# Computed density of states near the Fermi level and defect formation energy for a set of boron interstitials in crystals that contain boron

Table 1 gives calculated values of density of states near the Fermi level and defect formation energy for 6 boron interstitials in crystals that contain boron. The calculations used PBEsol and were run in the unnamed code.

```
crystal   crystal structure                            defect  DOS within 0.4 eV of the Fermi level (states/eV per atom)  defect formation energy (eV)
RuB2                   Pmmn  B interstitial, cell of 25 atoms                                                       0.28                          2.82
TiNbB2                 Amm2  B interstitial, cell of 29 atoms                                                       0.35                          2.22
ThRu2B2                Fddd  B interstitial, cell of 31 atoms                                                       0.41                          1.47
YNi2B2C              I4/mmm  B interstitial, cell of 31 atoms                                                       0.41                          1.41
Co9Ge4B2              I-42m  B interstitial, cell of 31 atoms                                                       0.88                          0.49
WMoB                   P3m1  B interstitial, cell of 28 atoms                                                       0.42                         -0.04
```

Where the defect formation energy is higher, the density of states near the Fermi level is usually lower. The B interstitial in Co9Ge4B2 runs against this tendency when compared with the B interstitial in WMoB. Its defect formation energy is higher, with 0.49 eV as opposed to -0.04 eV. Its density of states near the Fermi level, however, is higher, with 0.88 states/eV per atom as opposed to 0.42 states/eV per atom. The B interstitial in Co9Ge4B2 shows the highest density of states near the Fermi level in the table, with 0.88 states/eV per atom. The B interstitial in RuB2 lies at the other end, with 0.28 states/eV per atom.

Only neutral defects are treated. The reference for the exchanged atoms is the pure elements.